The following data cover 14 films with (110) faces that contain chlorine. For each, the table gives the band gap and electron affinity, calculated with r2SCAN in VASP 6.6.1.

```
crystal          crystal structure    film  band gap (eV)  electron affinity (eV)
Rb2ICl(110)                 P4/mmm   8.8 Å            4.3                    1.19
SrCl2(110)                fluorite   7.3 Å            5.1                    1.16
KCl(110)                 CsCl type  10.6 Å            5.1                    0.76
LiCl(110)                rock salt  10.7 Å            6.0                    1.09
Na3BrCl2(110)               I4/mmm  11.4 Å            5.5                    1.29
CsTlICl(110)                  P4mm  10.3 Å            3.3                    1.89
Cs2NaInCl6(110)              Fm-3m  11.1 Å            3.6                    3.57
ThCl4(110)                I4_1/amd  17.9 Å            4.1                    4.43
CuCl(110)              zinc blende   9.4 Å            1.5                    3.89
SrCaPCl(110)                P4/mmm  15.2 Å            0.9                    2.48
Cs2SnCl6(110)                Fm-3m  11.0 Å            3.2                    4.22
CsCl(110)                CsCl type   5.6 Å            5.1                    0.59
CaBrCl(110)                   P2/m   7.1 Å            5.2                    2.09
TlCl(110)                rock salt  11.2 Å            2.4                    3.07
```

The electron affinity ranges from 0.59 eV for CsCl(110) to 4.43 eV for ThCl4(110). Broadly, the band gap moves against the electron affinity: a larger electron affinity mostly goes with a smaller band gap. One exception is ThCl4(110). Its electron affinity is larger than that of SrCaPCl(110) (4.43 eV against 2.48 eV), yet its band gap is larger (4.1 eV against 0.9 eV). The same departure from the tendency also appears for Na3BrCl2(110) and KCl(110): the electron affinity of Na3BrCl2(110) is larger (1.29 eV versus 0.76 eV), but its band gap is larger, at 5.5 eV compared with 5.1 eV.